### Table of band gap, electron affinity and ionisation energy for films with (11-20) faces

For 9 films with (11-20) faces, the band gap, electron affinity and ionisation energy were calculated with PBE+D3(BJ), using CP2K 2026.2, and are collected in the table below. The crystal structures were relaxed beforehand with LDA.

```
crystal           crystal structure   film  band gap (eV)  electron affinity (eV)  ionisation energy (eV)
Hg3TeS2(11-20)                 P3m1  8.5 Å            0.7                     4.4                   5.130
Al4C3(11-20)                   R-3m  5.0 Å            0.2                     4.3                   4.504
Hg2TeSe(11-20)                 P3m1  8.9 Å            0.8                     4.3                   5.105
ZnSiN2(11-20)                   R3m  6.1 Å            1.5                     4.1                   5.585
GaInSb2(11-20)                  R3m  8.9 Å            0.7                     3.9                   4.559
Cd2TeS(11-20)                  P3m1  8.6 Å            1.7                     3.8                   5.477
LiBSe2(11-20)                  P3m1  3.5 Å            2.3                     3.4                   5.655
La2AlGaO6(11-20)                R-3  8.1 Å            3.3                     2.9                   6.200
ZnTe(11-20)                wurtzite  8.5 Å            2.3                     2.8                   5.067
```

Crystals with a larger band gap tend to have a higher ionisation energy as well, though not without exception. Not every pair follows the tendency. ZnTe(11-20) has the larger band gap (2.3 eV, compared with 1.5 eV for ZnSiN2(11-20)), yet its ionisation energy is lower (5.067 eV, compared with 5.585 eV). The ionisation energy ranges from 4.504 eV for Al4C3(11-20) to 6.200 eV for La2AlGaO6(11-20).